## Table of maximum atomic spin moment and band gap for crystals that contain sodium

The table below gives the maximum atomic spin moment and band gap of 10 crystals that contain sodium, as calculated with HSE06 in VASP. The crystal structures had been relaxed with r2SCAN before these calculations were made.

```
crystal           max. spin moment of an atom (μB)  band gap (eV)
Na4FeO3 (Cc)                                   3.6           1.90
Na2CuF4 (P2_1/c)                               0.8           4.96
Na2CoF6 (Fm-3m)                                1.0           2.05
NaHf2FeO6 (Amm2)                               4.1           2.60
K3NaFeCl6 (R-3m)                               3.7           3.75
NaCrSe2 (R-3m)                                 3.2           1.34
Na4CuPdF8 (P-1)                                0.8           3.44
NaV2O5 (Pmmn)                                  0.6           1.18
NaNiO2 (C2/m)                                  0.9           1.87
KNaMnCl6 (P312)                                3.3           2.40
```

The maximum atomic spin moment is largest for NaHf2FeO6 (4.1 μB) and smallest for NaV2O5 (0.6 μB). No clear tendency is found when the maximum atomic spin moment is compared with the band gap in this set. Na4FeO3 and NaNiO2 have nearly the same band gap (1.90 eV and 1.87 eV), but clearly different maximum atomic spin moments: 3.6 μB and 0.9 μB.